## Calculated volume per atom and lattice parameter c of crystals of space group Cmm2 that contain oxygen

The table below gives the volume per atom and lattice parameter c of 14 crystals of space group Cmm2 that contain oxygen. All values were obtained from SevenNet-0 calculations carried out in SevenNet 0.13.0.

```
crystal,volume per atom (Å³),c (Å)
TiIr2RuO8,10.9,6.24
Ti2IrRuO8,11.0,6.04
Hf2TiSiO8,11.0,6.10
ZrTi2GeO8,11.1,6.10
HfTi2VO8,11.2,6.12
HfTi2WO8,11.6,6.24
HfTi2NbO8,11.6,6.14
ZrGeSn2O8,12.0,6.36
Ta2NbVO8,12.1,6.21
TaNb2VO8,12.1,6.22
Hf2TaVO8,12.2,6.30
ZrHf2TiO8,12.4,6.36
HfTi2Pb3O9,13.8,4.37
Ba3ZrTi2O9,14.2,4.27
```

Within this set, the lattice parameter c does not vary with the volume per atom in any systematic way.